## Calculated ionisation energy and band gap of films with (110) faces that contain oxygen

Calculations with the unnamed code at the r2SCAN level furnish the ionisation energy and band gap of the 16 films with (110) faces that contain oxygen collected in the following table.

```
crystal       crystal structure                    film  ionisation energy (eV)  band gap (eV)
BSbO4(110)             I4_1/amd                   4.4 Å                   8.407          2.090
GeO2(110)                rutile                  12.5 Å                   8.268          2.279
LuVO4(110)             I4_1/amd                  10.0 Å                   7.931          3.063
TiO2(110)                  C2/m                  10.6 Å                   7.606          3.190
BeO(110)               P4_2/mnm                   4.9 Å                   7.504          5.743
SnO2(110)                  Pbcn                  11.0 Å                   7.466          1.753
ThSiO4(110)                   –  13 Å, O at the surface                   7.310          4.821
NbBiO4(110)              Cmc2_1                   7.6 Å                   7.015          2.900
Bi2SeO6(110)               Ccce                   8.0 Å                   6.871          3.145
TaCrO4(110)              I4_1md                   4.6 Å                   6.547          1.810
MgSiO3(110)                Cmcm                  10.3 Å                   6.279          4.128
HfO2(110)                Pca2_1                  10.9 Å                   5.903          4.390
PaYO4(110)             I4_1/amd                   3.8 Å                   5.585          3.417
NiMoO4(110)                Cmcm                  14.1 Å                   5.298          1.167
MgO(110)              rock salt                   6.0 Å                   4.912          2.604
ZnCdO2(110)              P4/mmm                  11.5 Å                   4.587          0.185
```

Within this table, the ionisation energy and the band gap show no clear relation to one another. Although the ionisation energy of BeO(110), 7.504 eV, is close to that of SnO2(110), 7.466 eV, their band gaps differ markedly, at 5.743 eV and 1.753 eV.